## Calculated surface energy, work function and mean nearest-neighbour distance for films that contain nickel

The table below lists the surface energy, work function and mean nearest-neighbour distance of 10 films that contain nickel, calculated with LDA in CP2K.

```
crystal         crystal structure    film  surface energy (J/m²)  work function (eV)  mean nearest-neighbour distance (Å)
NiCuSb2(10-10)              P-3m1   3.5 Å                    0.8               4.942                                 2.51
NiSi2(111)               fluorite  12.6 Å                    1.3               4.573                                 2.29
Ni3Sn2Sb2(001)               C2/m   5.1 Å                    0.9               4.457                                 2.48
NiTe2(11-20)            CdI2 type   9.6 Å                    0.8               4.870                                 2.47
CoNiSi4(101)               P4/mmm  12.3 Å                    1.7               5.023                                 2.27
Ni2AsP(11-20)               P-6m2   7.0 Å                    1.4               5.160                                 2.23
NiSb(10-10)             NiAs type   6.8 Å                    1.2               4.800                                 2.48
MgNi(110)               CsCl type  10.6 Å                    1.4               3.961                                 2.53
CoNi2Si6(100)                Immm   3.8 Å                    1.8               4.833                                 2.27
Al3Ni(010)                   C2/m   6.9 Å                    1.4               4.273                                 2.49
```

The work function ranges from 3.961 eV for MgNi(110) up to 5.160 eV for Ni2AsP(11-20). The table suggests that the mean nearest-neighbour distance generally runs against the work function: crystals whose work function is larger mostly have a mean nearest-neighbour distance that is smaller. NiCuSb2(10-10) is one case that doesn't fit. Its work function of 4.942 eV is larger than the 4.573 eV of NiSi2(111). Its mean nearest-neighbour distance of 2.51 Å is larger than the 2.29 Å of NiSi2(111).